**Computed bulk modulus, shear modulus, elastic constant C13 and Debye temperature of crystals of two elements**

Calculated values of bulk modulus, shear modulus, elastic constant C13 and Debye temperature follow for 16 crystals of two elements. Method: SevenNet-0. Program: SevenNet 0.13.0.

```
crystal,structure,bulk modulus (GPa),shear modulus (GPa),C13 (GPa),elastic Debye temperature (K)
Ir3Ru7,P-6m2,298.1,41.56,262.71,233
Ni2W3,P4/mmm,297.4,40.89,274.07,225
NbW3,P4/mmm,290.4,48.21,254.55,229
WSi2,P6_222,217.4,41.21,207.62,291
MnIr,P4/mmm,214.3,83.22,163.76,326
TaAl,P4/mmm,184.3,35.09,173.26,243
Ni5Cu3,R-3m,182.7,62.96,119.09,395
SnO2,I4_1/amd,135.2,39.79,105.76,361
In4C3,R-3m,133.8,50.49,81.57,350
RhTe,NiAs type,120.6,23.39,98.64,195
Hf2V,P-6m2,105.8,20.50,79.64,167
Sn3N4,P6_3/m,102.7,28.41,63.31,291
Al4Co,R-3m,99.8,22.15,77.03,334
Si9Ge,I-4,89.1,46.05,63.77,507
MoO3,P4/nmm,84.6,55.37,50.32,498
Mg3Bi2,P-3m1,28.6,9.62,22.46,143
```

Crystals with a higher bulk modulus mostly have a higher elastic constant C13 as well. Ir3Ru7 and Ni2W3 go against this. Ir3Ru7 has the higher bulk modulus (298.1 GPa against 297.4 GPa), yet its elastic constant C13 is lower: 262.71 GPa against 274.07 GPa. For crystals that contain tungsten (3 of them), the average elastic constant C13 is 245.41 GPa. For the others it is 104.72 GPa.